Table of minimum direct gap and ionisation energy for films that contain phosphorus

Listed below are the minimum direct gap and ionisation energy of 10 films that contain phosphorus. All values were calculated with PBEsol using VASP 6.6.1. All structures had been relaxed with PBE before the values were calculated.

| crystal | crystal structure | film | minimum direct gap (eV) | ionisation energy (eV) |
|---|---|---|---|---|
| K3P(0001) | P6_3/mmc | 10.1 Å | 0.4 | 2.1 |
| ZnSnAsP(11-20) | R3m | 8.3 Å | 0.4 | 4.9 |
| InBP2(11-20) | R3m | 7.4 Å | 0.7 | 5.0 |
| Al5SbAs3P(010) | Imm2 | 4.1 Å | 1.4 | 5.1 |
| Al4SbAsP2(010) | Cm | 10.1 Å | 0.9 | 5.3 |
| BP(11-20) | R-3m | 6.4 Å | 0.6 | 5.3 |
| GaIn2As2P(11-20) | P3m1 | 4.2 Å | 1.8 | 5.3 |
| AlInP2(11-20) | R3m | 10.1 Å | 1.4 | 5.5 |
| Al2In3P5(11-20) | R3m | 8.2 Å | 1.6 | 5.5 |
| AlP(110) | zinc blende | 3.9 Å | 2.4 | 6.1 |

The minimum direct gap mostly increases along with the ionisation energy. AlInP2(11-20) does not follow this tendency. Compared with GaIn2As2P(11-20), it has the higher ionisation energy (5.5 eV against 5.3 eV), but the smaller minimum direct gap (1.4 eV against 1.8 eV). The mean minimum direct gap is 1.5 eV for the 5 crystals that contain aluminium and 0.8 eV for all others in the table.